## Crystals that contain selenium compared by degree of spin polarisation near the Fermi level, density of states near the Fermi level and Fermi velocity

The table below lists the degree of spin polarisation near the Fermi level, density of states near the Fermi level and Fermi velocity of 7 crystals that contain selenium, as calculated with r2SCAN+rVV10 in VASP. The calculations use structures that had previously been relaxed with rev-vdW-DF2. The mean atomic mass follows from the formula of each crystal and is not among the calculated results.

\begin{tabular}{lrrrr}
\hline
crystal & degree of spin polarisation (\%) & DOS within 0.2 eV of the Fermi level (states/eV per atom) & mean Fermi velocity (×10⁵ m/s) & mean atomic mass (u) \\
\hline
Fe2TeSe (P4mm) & 35 & 0.6 & 3.56 & 79.57 \\
MnFeTeSe (Pmm2) & 3 & 0.5 & 3.49 & 79.34 \\
FeCuTeSe (Pmm2) & 34 & 0.5 & 3.78 & 81.49 \\
FeNiTeSe (Pmm2) & 24 & 1.0 & 2.49 & 80.28 \\
FeSe (rock salt) & 73 & 1.5 & 2.43 & 67.41 \\
FeSe (wurtzite) & 39 & 0.9 & 3.05 & 67.41 \\
FeSe (NiAs type) & 43 & 0.9 & 3.07 & 67.41 \\
\hline
\end{tabular}

The degree of spin polarisation near the Fermi level ranges from 3 % for MnFeTeSe to 73 % for FeSe (rock salt). There is a tendency for degree of spin polarisation near the Fermi level and mean atomic mass to run in opposite directions: a higher degree of spin polarisation near the Fermi level generally comes with a lower mean atomic mass. Not every pair fits, however. For FeCuTeSe and MnFeTeSe the degree of spin polarisation near the Fermi level is 34 % and 3 %, and the mean atomic mass is 81.49 u and 79.34 u, so the higher degree of spin polarisation near the Fermi level here goes with the higher mean atomic mass. Among the crystals listed, 4 contain tellurium. Their degree of spin polarisation near the Fermi level averages 24 %, compared with 52 % for the others.